Crystals of space group Immm compared by volume per atom, formation energy, Young's modulus and longitudinal speed of sound

For 12 crystals of space group Immm the table gives volume per atom, formation energy, Young's modulus and longitudinal speed of sound. The numbers were calculated with PBEsol, run in the unnamed code.

| crystal | volume per atom (Å³) | formation energy (eV/atom) | Young's modulus (GPa) | longitudinal speed of sound (km/s) |
|---|---|---|---|---|
| Ta2VC3 | 10.31 | -0.60 | 542 | 7.203 |
| Sc4AlN5 | 10.63 | -1.86 | 391 | 10.030 |
| PdW2B2 | 11.18 | -0.26 | 370 | 5.863 |
| Sc4GaN5 | 10.84 | -1.65 | 352 | 9.090 |
| Sc4InN5 | 11.43 | -1.59 | 347 | 8.639 |
| VPt2 | 14.18 | -0.57 | 346 | 5.151 |
| VCo2 | 10.89 | -0.11 | 251 | 6.538 |
| HfVSn2O8 | 11.67 | -2.30 | 242 | 6.860 |
| HfSi2 | 15.68 | -0.44 | 201 | 5.483 |
| Sr2CuO3 | 14.18 | -2.17 | 151 | 5.780 |
| In2Se3 | 26.04 | -0.41 | 51 | 3.250 |
| KAg2Cl3 | 23.01 | -0.92 | 19 | 3.188 |

The highest longitudinal speed of sound belongs to Sc4AlN5, at 10.030 km/s, and the lowest longitudinal speed of sound to KAg2Cl3, at 3.188 km/s. As the longitudinal speed of sound goes up, the volume per atom mostly goes down.

The trend fails for Sc4GaN5 and Ta2VC3. Sc4GaN5 leads in longitudinal speed of sound, 9.090 km/s to 7.203 km/s, and yet its volume per atom of 10.84 Å³ is larger than the 10.31 Å³ of Ta2VC3. Swap one element for the next one down the group and the longitudinal speed of sound goes down: Sc4AlN5 10.030 km/s, Sc4GaN5 9.090 km/s, Sc4InN5 8.639 km/s.